Table of transverse speed of sound, volume per atom and Poisson's ratio: crystals that contain tantalum

The table below lists the transverse speed of sound, volume per atom and Poisson's ratio of 9 crystals that contain tantalum, all calculated with PET-OMat-S in UPET.

| crystal | structure | transverse speed of sound (km/s) | volume per atom (Å³) | Poisson's ratio |
|---|---|---|---|---|
| TiTaCoRu | Pmmm | 2.562 | 14.757 | 0.34 |
| TaNb2VO8 | Cmm2 | 3.516 | 12.114 | 0.31 |
| Ta2W3CN4 | P-6m2 | 3.106 | 10.716 | 0.31 |
| Ta2W3N5 | P-6m2 | 3.128 | 10.617 | 0.31 |
| TaV4CrO12 | Cmmm | 4.356 | 10.656 | 0.29 |
| TaVMoO8 | P1 | 3.276 | 13.812 | 0.27 |
| Ta2NbN3 | Pmc2_1 | 3.832 | 11.645 | 0.26 |
| TaNb2CN2 | Amm2 | 4.439 | 11.246 | 0.23 |
| TiTaSi3Ge | C222 | 3.879 | 14.898 | 0.21 |

Taken as a whole, the entries with a higher Poisson's ratio show a lower transverse speed of sound in most cases. One departure concerns TaV4CrO12 and Ta2NbN3. The Poisson's ratio is 0.29 for TaV4CrO12 and 0.26 for Ta2NbN3, while the transverse speed of sound is 4.356 km/s and 3.832 km/s respectively, so the transverse speed of sound of TaV4CrO12 is higher despite the higher Poisson's ratio. The highest Poisson's ratio in the table belongs to TiTaCoRu (0.34), and the lowest to TiTaSi3Ge (0.21).